## Calculated net spin moment per atom, density of states near the Fermi level and degree of spin polarisation near the Fermi level of crystals of four elements

The table gives the net spin moment per atom, density of states near the Fermi level and degree of spin polarisation near the Fermi level calculated for 8 crystals of four elements. The calculations were performed with the unnamed plane-wave code at the HSE06 level. No calculation is involved in the mean atomic mass, which is fixed by the formula of each compound.

```
crystal	structure	net moment per atom (μB)	DOS within 0.2 eV of the Fermi level (states/eV per atom)	mean atomic mass (u)	degree of spin polarisation (%)
Gd4BiSbC4	P4/mmm	2.8	0.3	100.8	2.3
Gd4BiSbO4	P4/mmm	2.8	0.1	102.4	1.0
MnCoPtGe	F-43m	1.5	0.2	95.4	72.2
Ba2SrRuS6	R-3	0.4	0.3	65.6	99.2
V2CoNi2Si4	P3m1	0.3	0.3	43.4	66.3
Zr2TiMoN4	P3m1	0.2	0.2	47.8	4.2
KBaTi2O6	Fm-3m	0.1	0.2	36.8	100.0
Ca2LiRuO6	I4/m	0.1	0.2	28.4	100.0
```

A tendency for the degree of spin polarisation near the Fermi level to be lower in crystals whose mean atomic mass is higher can be seen in the table. A deviation is observed for MnCoPtGe compared with Zr2TiMoN4. Its mean atomic mass is higher (95.4 u against 47.8 u), but its degree of spin polarisation near the Fermi level (72.2 %) is higher than that of Zr2TiMoN4 (4.2 %).

It should be kept in mind that such calculations give no indication of whether every one of these crystals can be synthesized. Some are known only on paper.